Here we look at 7 films with (100) faces that contain tin. For each one, the table gives the minimum direct gap, ionisation energy and electron affinity, calculated with LDA using GPAW 26.7.0. The crystal structures used here were relaxed beforehand with a different method, PBE.

```
crystal          crystal structure                    film  minimum direct gap (eV)  ionisation energy (eV)  electron affinity (eV)
SiSn(100)                     Pmm2         6.4 Å, H-capped                     1.28                    4.71                    3.43
Na2ZnSnSb2(100)                  –  9 Å, Sn at the surface                     0.28                    3.91                    3.72
SnPbSe2(100)                P4/nmm                   4.3 Å                     1.38                    4.99                    3.78
TiSnPb2O6(100)                I4/m                  11.4 Å                     2.06                    6.26                    4.33
Si2SnC3(100)                  Imm2                   9.7 Å                     0.62                    5.39                    5.10
HfSnO4(100)                   Cmmm                  10.3 Å                     1.00                    7.63                    6.68
SnO2(100)                        –   7 Å, O at the surface                     1.54                    8.32                    6.84
```

In this table, a larger electron affinity mostly comes with a higher ionisation energy. We should read this as a tendency, since not every pair of crystals follows it. One exception is given by Na2ZnSnSb2(100) and SiSn(100), with values of electron affinity of 3.72 eV and 3.43 eV and values of ionisation energy of 3.91 eV and 4.71 eV. Here the crystal with the larger electron affinity, Na2ZnSnSb2(100), has the lower ionisation energy.